The table lists the mean nearest-neighbour distance, formation energy and density of 10 crystals that contain boron, which we calculate with PET-OMat-S in UPET.

| crystal | structure | mean nearest-neighbour distance (Å) | formation energy (eV/atom) | density (g/cm³) |
|---|---|---|---|---|
| In3BSb4 | Pm | 2.5893 | 0.158 | 5.596 |
| Ga2BSbAs2 | P3m1 | 2.3194 | −0.052 | 5.319 |
| ZrHf2BCN | Pm | 2.3190 | −1.147 | 10.432 |
| GaB3As4 | R3m | 2.1273 | 0.068 | 5.179 |
| HfTiB2 | Pmn2_1 | 2.1268 | −0.757 | 8.682 |
| CoW2B2 | Immm | 2.1126 | −0.455 | 14.414 |
| UReB4 | Cmmm | 1.9806 | −0.544 | 12.615 |
| NbMnB4 | Pmmm | 1.9381 | −0.441 | 6.099 |
| CoBC | P-6m2 | 1.8448 | 0.280 | 5.879 |
| Sc2BN3 | P3m1 | 1.8334 | −1.002 | 3.289 |

Of all entries, In3BSb4 shows the largest mean nearest-neighbour distance (2.5893 Å) and Sc2BN3 the smallest mean nearest-neighbour distance (1.8334 Å). The formation energy does not follow the mean nearest-neighbour distance in any clear way in this set. A close match in mean nearest-neighbour distance (2.3194 Å for Ga2BSbAs2, 2.3190 Å for ZrHf2BCN) does not carry over to the formation energy, which is −0.052 eV/atom for Ga2BSbAs2 and −1.147 eV/atom for ZrHf2BCN.